The table lists density and volume per atom for 7 crystals of space group P-43m that contain sulfur, calculated with r2SCAN in VASP.

```
crystal  density (g/cm³)  volume per atom (Å³)
Li3NbS4             1.80                27.927
TaCu3S4             5.00                20.744
NbCu3S4             4.15                20.612
Cu3BiS4             5.41                20.235
VCu3S4              3.95                19.416
ZnCu3S4             4.48                17.795
Cu3PS4              4.24                17.131
```

The largest volume per atom belongs to Li3NbS4 (27.927 Å³), the smallest to Cu3PS4 (17.131 Å³). The density does not follow the volume per atom in any clear way. The density follows from the mean atomic mass over the volume per atom, times 1.6605 to convert from u/Å³ to g/cm³.